Listed below are 8 crystals of space group Pmma that contain tungsten. Their density of states near the Fermi level and formation energy were calculated in GPAW 26.7.0 with r2SCAN.

```json
[
  {"crystal": "IrW", "DOS within 0.2 eV of the Fermi level (states/eV per atom)": 0.598, "formation energy (eV/atom)": -0.29},
  {"crystal": "NbWCN", "DOS within 0.2 eV of the Fermi level (states/eV per atom)": 0.201, "formation energy (eV/atom)": -0.52},
  {"crystal": "RhW", "DOS within 0.2 eV of the Fermi level (states/eV per atom)": 0.707, "formation energy (eV/atom)": -0.13},
  {"crystal": "PtW", "DOS within 0.2 eV of the Fermi level (states/eV per atom)": 0.576, "formation energy (eV/atom)": -0.22},
  {"crystal": "NbWAsC", "DOS within 0.2 eV of the Fermi level (states/eV per atom)": 0.506, "formation energy (eV/atom)": -0.08},
  {"crystal": "WMoN2", "DOS within 0.2 eV of the Fermi level (states/eV per atom)": 0.417, "formation energy (eV/atom)": -0.37},
  {"crystal": "ZrWN2", "DOS within 0.2 eV of the Fermi level (states/eV per atom)": 0.277, "formation energy (eV/atom)": -0.91},
  {"crystal": "AgW", "DOS within 0.2 eV of the Fermi level (states/eV per atom)": 0.655, "formation energy (eV/atom)": 0.72}
]
```

Density of states near the Fermi level and formation energy tend to rise together in this table. Against the trend, IrW has a higher density of states near the Fermi level than NbWAsC, 0.598 states/eV per atom against 0.506 states/eV per atom, while its formation energy of -0.29 eV/atom is lower than the -0.08 eV/atom of NbWAsC. AgW has the highest formation energy (0.72 eV/atom), and ZrWN2 has the lowest formation energy (-0.91 eV/atom).